# Crystals of space group P4mm: mean nearest-neighbour distance and formation energy

Calculated with r2SCAN in VASP: mean nearest-neighbour distance and formation energy of 7 crystals of space group P4mm. Calculations of this kind do not show whether all these crystals can be made. Some exist only on paper.

| crystal | mean nearest-neighbour distance (Å) | formation energy (eV/atom) |
|---|---|---|
| CaZrPb2O6 | 2.15 | −2.271 |
| Sc2GaInN4 | 2.17 | −1.088 |
| Al6Ni2PtRh3 | 2.54 | −0.969 |
| Ca2LaGeP | 2.80 | −0.617 |
| Ti5Al10Co | 2.71 | −0.440 |
| Cu3Te2 | 2.62 | −0.055 |
| AgSn | 2.97 | 0.152 |

Crystals with a larger mean nearest-neighbour distance mostly have a higher formation energy as well. The tendency does not always hold. For Ca2LaGeP, the mean nearest-neighbour distance is larger than for Cu3Te2 (2.80 Å against 2.62 Å), and still its formation energy is lower (−0.617 eV/atom against −0.055 eV/atom). Nearly equal mean nearest-neighbour distance (2.15 Å for CaZrPb2O6, 2.17 Å for Sc2GaInN4) comes here with clearly different formation energy, −2.271 eV/atom against −1.088 eV/atom.